Calculated substitution energy, distance to the site's neighbours and change in volume per atom of point defects in crystals that contain sulfur

Listed here are the substitution energy, distance to the site's neighbours and change in volume per atom of 14 point defects in crystals that contain sulfur, each value calculated with PBEsol in Quantum ESPRESSO.

| crystal | crystal structure | defect | substitution energy (eV) | mean distance to neighbours (Å) | change in volume (%) |
|---|---|---|---|---|---|
| Zn3Hg3Se2S4 | P3m1 | Cl-doped, cell of 36 atoms | −0.1 | 2.86 | 0.856 |
| MnS | R-3m | Cl-doped, cell of 28 atoms | 0.3 | 2.74 | −0.329 |
| Cd3HgSe2S2 | Pmm2 | Sb-doped, cell of 32 atoms | 1.9 | 2.72 | 1.863 |
| HfSiS | P4/nmm | Zr-doped, −1% biaxial strain in the (001) plane, cell of 24 atoms | −0.2 | 2.71 | 0.174 |
| Hg2TeS | P3m1 | Cd-doped, cell of 36 atoms | −0.6 | 2.71 | −0.118 |
| LiNbS3 | R-3 | Zn-doped, cell of 30 atoms | 1.3 | 2.51 | −1.555 |
| Zn4Cd2SeS5 | P3m1 | Ag-doped, cell of 36 atoms | 1.2 | 2.51 | −0.996 |
| Zn3Cd3TeS5 | P3m1 | Ga-doped, cell of 36 atoms | 1.2 | 2.43 | 1.384 |
| Zn6SeS5 | P3m1 | As-doped, cell of 48 atoms | 2.5 | 2.39 | 0.506 |
| TiS2 | I4_1/amd | V-doped, cell of 24 atoms | 1.5 | 2.35 | −2.365 |
| MgMnS3 | R-3 | Cr-doped, cell of 30 atoms | 0.2 | 2.32 | 0.087 |
| Li2Fe2CS | P4mm | As-doped, cell of 24 atoms | −1.4 | 2.31 | 6.127 |
| VBS4 | I-4 | Mo-doped, cell of 30 atoms | 0.9 | 2.21 | 1.492 |
| NbSF2 | P4/mmm | Sc-doped, cell of 32 atoms | −3.6 | 2.05 | 0.419 |

The distance to the site's neighbours and the change in volume per atom do not appear to be related in any clear way here. A similar distance to the site's neighbours does not mean a similar change in volume per atom here: Cr-doped MgMnS3 (2.32 Å) and As-doped Li2Fe2CS (2.31 Å) have a change in volume per atom of 0.087 % and 6.127 %. Of the crystals listed, As-doped Li2Fe2CS has the largest change in volume per atom (6.127 %) and V-doped TiS2 the smallest change in volume per atom (−2.365 %).

The defects are neutral, and their energies are for atoms exchanged with the pure elements.